### Calculated electron affinity, ionisation energy and band gap of films that contain nitrogen

In the table below are the electron affinity, ionisation energy and band gap of 13 films that contain nitrogen. These values were not taken from elsewhere but calculated by us with r2SCAN+rVV10 in VASP 6.6.1. Before these calculations, the crystal structures had been relaxed with r2SCAN.

```
crystal         crystal structure    film  electron affinity (eV)  ionisation energy (eV)  band gap (eV)
HfMoN2O2(001)                C2/m  13.0 Å                     5.8                    7.32          1.473
GaBN2(11-20)                 P3m1   8.6 Å                     3.0                    5.39          2.421
ScAl3N4(11-20)               P3m1   8.0 Å                     2.2                    5.13          2.891
Sc4InN5(010)                 Immm   9.0 Å                     2.9                    4.06          1.116
NaCNO(11-20)                  R3m   6.9 Å                     1.4                    6.51          5.136
AlBSbN(11-20)                P3m1   3.4 Å                     3.1                    5.06          2.006
ZnSiN2(11-20)                P3m1   9.1 Å                     3.9                    5.23          1.373
GeSnN2(010)                  Ima2  11.5 Å                     3.7                    4.54          0.801
Ga2AsN(11-20)                 R3m   3.6 Å                     3.3                    5.71          2.362
MgSiN2(11-20)                R-3m   4.2 Å                     3.3                    4.13          0.830
BN(110)               zinc blende  11.5 Å                     3.9                    6.93          3.060
Sc2AlN3(001)               I4/mmm  19.6 Å                     2.7                    3.22          0.507
YScInN3(010)                 Imm2   7.0 Å                     2.4                    4.01          1.584
```

- The largest band gap in the table belongs to NaCNO(11-20) (5.136 eV), and the smallest to Sc2AlN3(001) (0.507 eV).
- Looking across the table, the ionisation energy and the band gap mostly move together, so that a higher ionisation energy usually comes with a larger band gap.
- This tendency does not hold everywhere. HfMoN2O2(001) has a higher ionisation energy than ScAl3N4(11-20) (7.32 eV against 5.13 eV), yet its band gap of 1.473 eV is smaller than the 2.891 eV of ScAl3N4(11-20).